Crystals of space group P1: calculated volume per atom and band gap

I calculated the volume per atom and band gap of 13 crystals of space group P1 with LDA in VASP and list the results in the table below.

<table>
<tr><th>crystal</th><th>volume per atom (Å³)</th><th>band gap (eV)</th></tr>
<tr><td>Ga4B2Sb3P3</td><td>19.71</td><td>0.00</td></tr>
<tr><td>Bi4Sb4Te10SeS</td><td>30.92</td><td>0.17</td></tr>
<tr><td>ScAlGa2In2N6</td><td>12.60</td><td>1.95</td></tr>
<tr><td>Y2AlGa2InN6</td><td>13.30</td><td>2.32</td></tr>
<tr><td>Zr2HfTiO8</td><td>10.84</td><td>2.83</td></tr>
<tr><td>Sr3CaZn2W2O12</td><td>11.90</td><td>2.96</td></tr>
<tr><td>SrCa3Zn2W2O12</td><td>11.48</td><td>3.01</td></tr>
<tr><td>Li4TeSeO6</td><td>11.30</td><td>3.10</td></tr>
<tr><td>Hf4SO7</td><td>11.49</td><td>3.17</td></tr>
<tr><td>HfSi2GeN4O2</td><td>13.68</td><td>3.54</td></tr>
<tr><td>Li4SiGe3O10</td><td>11.83</td><td>3.75</td></tr>
<tr><td>Mg4Si3GeN8</td><td>10.70</td><td>3.92</td></tr>
<tr><td>K2Li8TaNbO10</td><td>10.32</td><td>4.15</td></tr>
</table>

- A larger band gap mostly goes along with a smaller volume per atom in this set.
- An exception: HfSi2GeN4O2 has a larger band gap than Zr2HfTiO8 (3.54 eV against 2.83 eV), yet its volume per atom of 13.68 Å³ is larger than the 10.84 Å³ of Zr2HfTiO8.
- In terms of volume per atom, Bi4Sb4Te10SeS (30.92 Å³) and K2Li8TaNbO10 (10.32 Å³) mark the two ends of the set.

The densities from LDA should be read as slightly high, since this method usually gives slightly smaller volumes than measured.